This table lists the distance to the site's neighbours and change in volume per atom of 16 point defects in crystals that contain silicon. All values were calculated with PBEsol in GPAW 26.7.0.

| crystal | crystal structure | defect | mean distance to neighbours (Å) | change in volume (%) |
|---|---|---|---|---|
| Si4Ge3C | R3m | Co-doped, cell of 32 atoms | 1.7898 | -2.42 |
| Si4GeC3 | P-43m | 12.5% P | 1.9883 | -1.05 |
| Si3Ge4Sn | P-43m | B-doped, cell of 32 atoms | 2.1376 | -2.64 |
| CoSi2 | R-3m | Fe-doped, −2.25% biaxial strain in the (111) plane, cell of 24 atoms | 2.2882 | 0.32 |
| SiGe | P3m1 | P-doped, cell of 36 atoms | 2.3882 | -0.12 |
| Si3Ge5 | P3m1 | 20% Ga | 2.4698 | 0.45 |
| SiGe5Sn2 | I-4 | Al-doped, cell of 32 atoms | 2.4704 | 0.53 |
| Si3Sn | C2/m | 25% Ga | 2.4877 | -2.98 |
| CoSi | P2_13 | 25% Al | 2.5529 | 2.65 |
| TiNbSi4 | Amm2 | 25% Ge | 2.6194 | 3.05 |
| Si2Sn | P3m1 | 12.5% Al | 2.6245 | 1.20 |
| Si7Ge | Amm2 | Bi-doped, cell of 32 atoms | 2.6355 | 1.69 |
| SiGe7 | Amm2 | Sb-doped, cell of 32 atoms | 2.6511 | 2.51 |
| Si3Ge | Cmcm | Bi-doped, +2.4% biaxial strain in the (010) plane, cell of 32 atoms | 2.6602 | 0.67 |
| W2Si3Ge | P2/m | Sb-doped, cell of 24 atoms | 2.7278 | 2.19 |
| Nb4SiC3 | P6_3/mmc | 25% Sb | 2.9283 | 1.78 |

For Nb4SiC3 with 25% Sb the distance to the site's neighbours is 2.9283 Å. No crystal in the table goes above that. For Co-doped Si4Ge3C it is 1.7898 Å, and none goes below. Now compare change in volume per atom and distance to the site's neighbours. Crystals with a larger change in volume per atom mostly have a larger distance to the site's neighbours as well. This is a tendency, not a strict rule. Not every pair follows the trend. For CoSi with 25% Al the change in volume per atom is 2.65 % and the distance to the site's neighbours is 2.5529 Å. For Bi-doped Si3Ge they are 0.67 % and 2.6602 Å. So CoSi with 25% Al has the larger change in volume per atom, but its distance to the site's neighbours is smaller. In this table, 3 crystals contain carbon. Their mean distance to the site's neighbours is 2.2355 Å. The remaining crystals average 2.5164 Å.